The table below lists the surface energy and mean nearest-neighbour distance of 9 films with (010) faces, calculated with PET-OMAD-S+D3(BJ) in UPET 0.3.1.

```
crystal         crystal structure    film  surface energy (J/m²)  mean nearest-neighbour distance (Å)
MgZn3O4(010)                   Cm   4.9 Å                   1.50                                 1.89
ScAlIn2N4(010)                 Cm   6.8 Å                   1.92                                 1.95
Zn5TeSeS3(010)               Imm2   7.9 Å                   0.67                                 2.32
Al2GaInN4(010)                 Cm   8.1 Å                   2.23                                 1.89
ZnCdSe2(010)                   Cm   4.1 Å                   0.50                                 2.42
CdSb(010)                    Pbca   4.1 Å                   0.62                                 2.77
Al2InP3(010)                 Imm2  11.9 Å                   1.28                                 2.36
Sc3InN4(010)                 C2/m   4.8 Å                   3.28                                 2.15
Al4SbAsP2(010)                 Cm   4.1 Å                   0.90                                 2.36
```

- If you compare the surface energy and the mean nearest-neighbour distance column, you will see that a higher surface energy mostly goes with a smaller mean nearest-neighbour distance.
- Sc3InN4(010) and MgZn3O4(010) go against this tendency. The surface energy is 3.28 J/m² for Sc3InN4(010) and 1.50 J/m² for MgZn3O4(010), so it is higher for Sc3InN4(010), but the mean nearest-neighbour distance of Sc3InN4(010) is larger: 2.15 Å compared with 1.89 Å.
- On average, the surface energy is 2.48 J/m² for the 3 crystals that contain nitrogen. For the remaining crystals it is 0.91 J/m².
- The surface energy ranges from 0.50 J/m² for ZnCdSe2(010) to 3.28 J/m² for Sc3InN4(010).